**Table of density, formation energy and mean nearest-neighbour distance for crystals of space group P2/m**

For 8 crystals of space group P2/m the density, formation energy and mean nearest-neighbour distance were computed with PBEsol, using VASP 6.6.1, and the results are listed below. The mean atomic mass in the table is not a calculated result. It follows directly from the formula.

| crystal | density (g/cm³) | mean atomic mass (u) | formation energy (eV/atom) | mean nearest-neighbour distance (Å) |
|---|---|---|---|---|
| CsRbCd8As6 | 6.0 | 97.95 | -0.209 | 2.78 |
| Al6CoCu4Ru | 5.9 | 48.01 | -0.216 | 2.47 |
| AgAu3Sb | 13.5 | 164.11 | 0.037 | 2.76 |
| Ti3TaAl6Ni2 | 5.7 | 50.32 | -0.436 | 2.56 |
| CoCu | 9.4 | 61.24 | 0.141 | 2.43 |
| WGe4PbO8 | 6.1 | 57.83 | -1.303 | 1.86 |
| Cr3MoO8 | 5.4 | 31.66 | -2.030 | 1.89 |
| Hf4Si3Ge | 10.5 | 108.86 | -0.537 | 2.71 |

On the whole, the mean nearest-neighbour distance rises along with the mean atomic mass: where the mean atomic mass is higher, the mean nearest-neighbour distance is usually larger too. The trend does not hold everywhere. CoCu has a higher mean atomic mass than Ti3TaAl6Ni2 (61.24 u vs. 50.32 u), and still its mean nearest-neighbour distance (2.43 Å) is smaller than that of Ti3TaAl6Ni2 (2.56 Å).